## Effective electron mass and minimum direct gap across crystals that contain oxygen, computed values

Each of the 12 crystals that contain oxygen in the table was calculated with HSE06 in the unnamed code, and the columns give the effective electron mass and minimum direct gap that came out.

\begin{tabular}{lrrr}
\hline
crystal & structure & electron mass (mₑ) & minimum direct gap (eV) \\
\hline
YTaO4 & P2/c & 1.637 & 6.168 \\
ScAgO2 & R-3m & 0.596 & 4.164 \\
LiScO2 & R-3m & 0.584 & 5.418 \\
SiO2 & C222\_1 & 0.562 & 7.408 \\
MgP2O6 & C2/m & 0.460 & 7.355 \\
Li3AlGa2O6 & P-31m & 0.459 & 6.724 \\
ScInO3 & Pmn2\_1 & 0.362 & 4.098 \\
SrZn2O3 & Cmmm & 0.352 & 2.773 \\
MgSb2O6 & C2/m & 0.325 & 3.313 \\
MgBi2O6 & C2/m & 0.265 & 1.579 \\
InSb2BrO4 & P4/mmm & 0.257 & 2.586 \\
Lu2TaN3O & Immm & 0.251 & 1.212 \\
\hline
\end{tabular}

A larger effective electron mass is usually found in the crystals with a larger minimum direct gap, although not in every case. An example that breaks the trend is SiO2, which has a larger minimum direct gap than YTaO4 (7.408 eV and 6.168 eV) but an effective electron mass that is smaller (0.562 mₑ and 1.637 mₑ). In the effective electron mass column the two ends are YTaO4 and Lu2TaN3O: YTaO4 has the largest effective electron mass with 1.637 mₑ, and Lu2TaN3O the smallest effective electron mass with 0.251 mₑ. These results do not establish that all of the crystals can be made. Some of them have so far existed only on paper.